This table holds the mean nearest-neighbour distance, maximum atomic spin moment, density and formation energy of 12 crystals of space group P3m1. All values were computed in VASP 6.6.1 at the PBE level.

```
crystal,mean nearest-neighbour distance (Å),max. spin moment of an atom (μB),density (g/cm³),formation energy (eV/atom)
ZnCoO2,1.99,2.525,5.33,-1.030
LaFeO3,2.10,3.906,5.66,-2.091
CdCo3O4,1.98,2.543,5.66,-0.707
EuSnSbN,2.41,6.563,6.84,-0.022
Ti2Mo2CN3,2.16,0.463,7.01,-0.738
InCo2Cu,2.55,1.808,8.59,0.371
CoNiCu2,2.48,1.663,8.89,0.053
Co7Cu3,2.46,1.661,8.93,0.075
CoNi2Ir3Si3,2.40,1.897,10.65,-0.118
Hf3NbFe8,2.57,1.761,10.73,-0.278
InCoAu2Sn,2.75,1.641,10.88,0.111
TaCoRe,2.68,1.700,15.82,0.057
```

- The density is highest for TaCoRe (15.82 g/cm³) and lowest for ZnCoO2 (5.33 g/cm³).
- Sorting by density roughly sorts by mean nearest-neighbour distance as well, in the same direction.
- CoNi2Ir3Si3 and InCo2Cu go the other way. Although the density of CoNi2Ir3Si3 is higher (10.65 g/cm³ versus 8.59 g/cm³), its mean nearest-neighbour distance of 2.40 Å is smaller than the 2.55 Å found for InCo2Cu.

With PBE, calculated volumes are usually slightly too large. The densities are therefore slightly too low.